### Computed outward shift of the neighbours, density of states near the Fermi level and maximum shift of a host atom for point defects in crystals that contain niobium

We report the calculated outward shift of the neighbours, density of states near the Fermi level and maximum shift of a host atom of 11 point defects in crystals that contain niobium. All values come from r2SCAN runs in the unnamed plane-wave code.

```
crystal     crystal structure                                                            defect  mean outward shift of neighbours (Å)  DOS within 0.4 eV of the Fermi level (states/eV per atom)  max. shift of a host atom (Å)
NbMoN2                  P-6m2                               Mo-on-Nb antisite, cell of 48 atoms                                -0.026                                                      0.557                            0.0
Nb10Si6C                P-31m                                      Si vacancy, cell of 33 atoms                                -0.022                                                      0.463                            0.1
NbW3                   P4/mmm                  Nb-on-W antisite (next to 8 W), cell of 32 atoms                                 0.019                                                      0.407                            0.0
Ta4Nb4CN3                P3m1                   C-on-N antisite (site 3 of 3), cell of 48 atoms                                 0.002                                                      0.397                            0.0
NbAl6W                 P4/mmm  Nb-on-Al antisite (next to 8 Al, 2 Nb and 2 W), cell of 32 atoms                                 0.010                                                      0.364                            0.1
TaNb2C3                  P2/m                         C vacancy (site 3 of 4), cell of 23 atoms                                 0.043                                                      0.342                            0.1
Nb3CN2                  P-6m2                                       N vacancy, cell of 23 atoms                                 0.027                                                      0.334                            0.0
TiNbCN                    R3m                               Nb-on-Ti antisite, cell of 28 atoms                                 0.030                                                      0.329                            0.0
Zr2NbMoN4                Pmm2                                      Nb vacancy, cell of 31 atoms                                 0.117                                                      0.327                            0.2
Zr3TiNb2N6                 Cm                        Zr vacancy (site 3 of 3), cell of 23 atoms                                 0.081                                                      0.285                            0.1
TiNbAl12W2             I4/mmm                                Nb-on-W antisite, cell of 32 atoms                                 0.013                                                      0.213                            0.0
```

The highest density of states near the Fermi level belongs to the Mo-on-Nb antisite in NbMoN2 (0.557 states/eV per atom), the lowest to the Nb-on-W antisite in TiNbAl12W2 (0.213 states/eV per atom). Crystals with a larger outward shift of the neighbours tend to have a lower density of states near the Fermi level. The trend does not hold for the C vacancy in TaNb2C3 and the Nb-on-W antisite in TiNbAl12W2. Although the outward shift of the neighbours of the C vacancy in TaNb2C3 is larger (0.043 Å versus 0.013 Å), its density of states near the Fermi level, 0.342 states/eV per atom, is higher than that of the Nb-on-W antisite in TiNbAl12W2, 0.213 states/eV per atom. For the 3 crystals that contain titanium, the density of states near the Fermi level averages 0.276 states/eV per atom, compared with 0.399 states/eV per atom for the rest.